The following table presents the surface energy and mean nearest-neighbour distance of 9 films with (11-20) faces, as calculated with SevenNet-l3i5 using SevenNet 0.13.0.

```
crystal         crystal structure   film  surface energy (J/m²)  mean nearest-neighbour distance (Å)
ZnCdTe2(11-20)               P3m1  9.0 Å                  0.138                                 2.69
MgZnSe2(11-20)               P3m1  8.2 Å                  0.360                                 2.47
BaPtSb(11-20)               P-6m2  4.5 Å                  0.397                                 2.78
GaAlAs2(11-20)                R3m  4.0 Å                  0.514                                 2.43
In2CO(11-20)                 P3m1  7.4 Å                  0.938                                 2.14
AlBiO3(11-20)                 R3c  8.1 Å                  0.976                                 1.93
MoP(11-20)                WC type  8.1 Å                  1.722                                 2.41
NiCu(11-20)               WC type  6.2 Å                  1.943                                 2.44
ZrWC(11-20)                  P3m1  6.2 Å                  2.747                                 2.11
```

The surface energy ranges from 0.138 J/m² for ZnCdTe2(11-20) to 2.747 J/m² for ZrWC(11-20). Crystals with a larger mean nearest-neighbour distance generally have a lower surface energy, although the relation is not strict. A counterexample is provided by NiCu(11-20) and In2CO(11-20). With a mean nearest-neighbour distance of 2.44 Å, NiCu(11-20) exceeds the 2.14 Å of In2CO(11-20) in this respect, yet its surface energy is higher: 1.943 J/m², as opposed to 0.938 J/m² for In2CO(11-20).